## Data brief on crystals of space group P3m1: density of states near the Fermi level and maximum atomic spin moment

Below are the density of states near the Fermi level and maximum atomic spin moment of 9 crystals of space group P3m1, each calculated with PBE using VASP 6.6.1.

| crystal | DOS within 0.2 eV of the Fermi level (states/eV per atom) | max. spin moment of an atom (μB) |
|---|---|---|
| Zn2CdCuO4 | 0.451 | 0.3 |
| MgCd2CuO4 | 0.458 | 0.4 |
| CdCu2O3 | 0.848 | 0.4 |
| TiTaCo | 1.451 | 0.6 |
| AlCoPt | 0.888 | 0.8 |
| CoNiRu | 1.462 | 1.5 |
| TiTa2CrN4 | 0.537 | 2.0 |
| FePdPt | 0.791 | 3.0 |
| LaTiFe2O6 | 0.217 | 3.8 |

- I find no clear link between the density of states near the Fermi level and the maximum atomic spin moment for these crystals.
- The density of states near the Fermi level is highest for CoNiRu and lowest for LaTiFe2O6, at 1.462 states/eV per atom and 0.217 states/eV per atom respectively.
- Mean density of states near the Fermi level: 1.267 states/eV per atom for the 3 crystals that contain cobalt, 0.550 states/eV per atom for all others.

I cannot tell from these calculations whether all the crystals listed can be made. Some of them exist only on paper.